# A table of density, band gap and mean nearest-neighbour distance for crystals that contain silicon

This table lists the density, band gap and mean nearest-neighbour distance of 14 crystals that contain silicon. The values were calculated with r2SCAN+D3(BJ)-ATM in the unnamed plane-wave code. The mean atomic mass depends only on the chemical formula. It is therefore not a calculated property.

```
crystal            density (g/cm³)  mean atomic mass (u)  band gap (eV)  mean nearest-neighbour distance (Å)
Si2CO6 (C222)                2.646                 18.24            6.7                                1.474
Si3N4 (Fd-3m)                4.060                 20.04            4.1                                1.799
Si2GeN4 (Imma)               5.016                 26.40            2.5                                1.819
Si3SnO8 (Cmmm)               5.232                 27.58            4.4                                1.801
ZrSiO4 (P2/c)                4.553                 30.55            4.0                                1.807
NbSiC2 (P3m1)                4.929                 36.25            0.0                                1.959
HfSiGeSnO8 (Imm2)            7.001                 43.83            2.8                                1.856
TiNbSi3Ge (C222)             5.672                 49.61            0.0                                2.555
W2MoSi6 (C222)               8.832                 70.24            0.0                                2.550
TiWSi2Ge2 (F222)             8.332                 72.19            0.0                                2.538
SiGe4Sn (P3m1)               5.044                 72.89            0.0                                2.454
W2MoSi4Ge2 (C2)              9.669                 80.14            0.0                                2.564
W2MoSi3Ge3 (C2)             10.065                 85.09            0.0                                2.595
WSiGe (I4mm)                11.173                 94.85            0.0                                2.614
```

Crystals with a larger mean nearest-neighbour distance tend to have a higher density as well. This is a general trend and not a strict rule. Comparing NbSiC2 and Si3SnO8 shows an exception. The mean nearest-neighbour distance is larger for NbSiC2 (1.959 Å) than for Si3SnO8 (1.801 Å). The density, however, is lower for NbSiC2 (4.929 g/cm³) than for Si3SnO8 (5.232 g/cm³). The 5 crystals that contain tungsten have a mean density of 9.614 g/cm³. The other crystals have a mean density of 4.906 g/cm³.